Calculated change in volume per atom and distance to the site's neighbours of point defects in crystals that contain nitrogen

The table below lists the change in volume per atom and distance to the site's neighbours of 9 point defects in crystals that contain nitrogen, all calculated with r2SCAN in GPAW 26.7.0.

| crystal | crystal structure | defect | change in volume (%) | mean distance to neighbours (Å) |
|---|---|---|---|---|
| YN | rock salt | 25% Zr | −5.437 | 2.40 |
| ScN | rock salt | 25% Zr | 1.101 | 2.26 |
| YGa3N4 | P3m1 | 25% Ge | 12.516 | 2.91 |
| ZrTi2N3 | P-3m1 | 25% Nb | −1.054 | 2.24 |
| TiMo3CN3 | P3m1 | 16.7% B | 2.606 | 2.34 |
| YSc2N3 | P4/mmm | 16.7% Se | 14.430 | 2.65 |
| InN | wurtzite | 25% Cd | 0.984 | 2.21 |
| TaNbVN3 | P3m1 | Hf-doped, cell of 24 atoms | 0.849 | 2.24 |
| ZrN | NiAs type | 25% P | 12.405 | 2.63 |

At the top of the range, the distance to the site's neighbours of YGa3N4 with 25% Ge is largest, at 2.91 Å. At the bottom sits InN with 25% Cd, with 2.21 Å. There is a general tendency for a larger distance to the site's neighbours to come with a larger change in volume per atom, with some exceptions. Not every crystal fits, though. InN with 25% Cd has a change in volume per atom of 0.984 % against −5.437 % for YN with 25% Zr, but its distance to the site's neighbours, at 2.21 Å, is smaller than the 2.40 Å of YN with 25% Zr.